Calculated defect formation energy and density of states near the Fermi level for mercury interstitials

Below are defect formation energy and density of states near the Fermi level for 6 mercury interstitials. Every value comes from PBEsol calculations done in VASP 6.6.1.

```
crystal     crystal structure                             defect  defect formation energy (eV)  DOS within 0.4 eV of the Fermi level (states/eV per atom)
YHg                 CsCl type  Hg interstitial, cell of 33 atoms                         3.449                                                        0.8
BaHg                CsCl type  Hg interstitial, cell of 33 atoms                         2.156                                                        0.7
Mg2Hg                    Pnma  Hg interstitial, cell of 25 atoms                         2.152                                                        0.3
Zn4HgAs3               P4/mmm  Hg interstitial, cell of 33 atoms                         1.820                                                        0.3
Cs2HgGeCl6               Amm2  Hg interstitial, cell of 31 atoms                         1.362                                                        0.1
Ba2CuHgO4              P4/mmm  Hg interstitial, cell of 33 atoms                         1.168                                                        0.1
```

On the whole, density of states near the Fermi level and defect formation energy rise together. Where the density of states near the Fermi level is higher, the defect formation energy is mostly higher too. The highest defect formation energy in the table belongs to the Hg interstitial in YHg (3.449 eV), the lowest defect formation energy to the Hg interstitial in Ba2CuHgO4 (1.168 eV).